# Calculated change in volume per atom, distance to the site's neighbours and substitution energy of sodium-doped crystals

For 15 sodium-doped crystals we computed the change in volume per atom, distance to the site's neighbours and substitution energy at the HSE06 level in the unnamed plane-wave code. The results are given in the following table.

<table>
<tr><th>crystal</th><th>crystal structure</th><th>defect</th><th>change in volume (%)</th><th>mean distance to neighbours (Å)</th><th>substitution energy (eV)</th></tr>
<tr><td>Au</td><td>fcc</td><td>Na-doped, cell of 27 atoms</td><td>0.165</td><td>2.91</td><td>-0.684</td></tr>
<tr><td>KNbO3</td><td>Amm2</td><td>Na-doped, cell of 30 atoms</td><td>-0.812</td><td>2.84</td><td>0.152</td></tr>
<tr><td>LiO</td><td>P6_3/mmc</td><td>Na-doped, cell of 72 atoms</td><td>1.700</td><td>2.25</td><td>0.928</td></tr>
<tr><td>Li7TaO6</td><td>R3</td><td>Na-doped, cell of 28 atoms</td><td>3.626</td><td>2.19</td><td>1.480</td></tr>
<tr><td>RuO2</td><td>P4_2/mnm</td><td>Na-doped, cell of 24 atoms</td><td>2.562</td><td>2.19</td><td>1.520</td></tr>
<tr><td>MoN</td><td>P6_3mc</td><td>Na-doped, cell of 32 atoms</td><td>0.569</td><td>2.22</td><td>1.658</td></tr>
<tr><td>ZrHfSn</td><td>P-62m</td><td>Na-doped, cell of 27 atoms</td><td>0.184</td><td>2.81</td><td>1.749</td></tr>
<tr><td>Sc2C</td><td>CdI2 type</td><td>Na-doped, cell of 27 atoms</td><td>1.376</td><td>2.58</td><td>2.495</td></tr>
<tr><td>MgSe</td><td>wurtzite</td><td>Na-doped, cell of 36 atoms</td><td>1.476</td><td>2.82</td><td>2.745</td></tr>
<tr><td>SrO2</td><td>Cmcm</td><td>Na-doped, cell of 48 atoms</td><td>-0.123</td><td>2.60</td><td>4.172</td></tr>
<tr><td>W</td><td>bcc</td><td>Na-doped, cell of 32 atoms</td><td>0.125</td><td>2.78</td><td>4.346</td></tr>
<tr><td>WSi2</td><td>I4/mmm</td><td>Na-doped, cell of 48 atoms</td><td>0.941</td><td>2.66</td><td>4.728</td></tr>
<tr><td>HfC</td><td>rock salt</td><td>Na-doped, cell of 32 atoms</td><td>0.722</td><td>2.44</td><td>8.171</td></tr>
<tr><td>TiO2</td><td>I4_1/amd</td><td>Na-doped, cell of 54 atoms</td><td>3.309</td><td>2.29</td><td>9.912</td></tr>
<tr><td>ZrO2</td><td>P2_1/c</td><td>Na-doped, cell of 24 atoms</td><td>1.938</td><td>2.31</td><td>12.489</td></tr>
</table>

There is a tendency for a larger change in volume per atom to come with a smaller distance to the site's neighbours, with some exceptions. One exception is Na-doped MgSe compared with Na-doped MoN: Na-doped MgSe has the larger change in volume per atom of the two (1.476 % against 0.569 %), yet its distance to the site's neighbours is larger (2.82 Å against 2.22 Å). Likewise, Na-doped ZrHfSn has a larger change in volume per atom than Na-doped SrO2 (0.184 % vs. -0.123 %) but a distance to the site's neighbours that is larger (2.81 Å vs. 2.60 Å).

The defects are neutral, and their energies are for atoms exchanged with the pure elements.